Summary of density of states near the Fermi level and Fermi velocity for crystals that contain germanium

The following table gives the density of states near the Fermi level and Fermi velocity of 10 crystals that contain germanium, as calculated in CP2K 2026.2 with LDA. Before these calculations, the structures were relaxed with PBE. The mean atomic mass is taken from the formula of each crystal and was not calculated.

| crystal | structure | DOS within 0.2 eV of the Fermi level (states/eV per atom) | mean atomic mass (u) | mean Fermi velocity (×10⁵ m/s) |
|---|---|---|---|---|
| MoSiGe | I4mm | 0.15 | 65.6 | 4.31 |
| Ge3C | P3m1 | 0.19 | 57.5 | 4.53 |
| ZrTiGe2 | P-6m2 | 0.23 | 71.1 | 3.70 |
| GeH | P4_2/mmc | 0.30 | 36.8 | 11.09 |
| CrGeTe2 | P-3m1 | 0.36 | 95.0 | 4.90 |
| TiGeSnC | Pmm2 | 0.61 | 62.8 | 3.57 |
| MnNi2Ge | Heusler | 0.64 | 61.2 | 4.21 |
| VGaGeC | P3m1 | 0.64 | 51.3 | 2.79 |
| Cr2GeP | P-6m2 | 0.66 | 51.9 | 2.38 |
| Fe3Ge | Cu3Au type | 0.84 | 60.0 | 2.78 |

In most cases, a higher density of states near the Fermi level goes together with a lower Fermi velocity. One exception: GeH has a higher density of states near the Fermi level than MoSiGe (0.30 states/eV per atom against 0.15 states/eV per atom), while the Fermi velocity of GeH is higher (11.09 ×10⁵ m/s against 4.31 ×10⁵ m/s). The highest Fermi velocity in the table belongs to GeH (11.09 ×10⁵ m/s), and the lowest belongs to Cr2GeP (2.38 ×10⁵ m/s).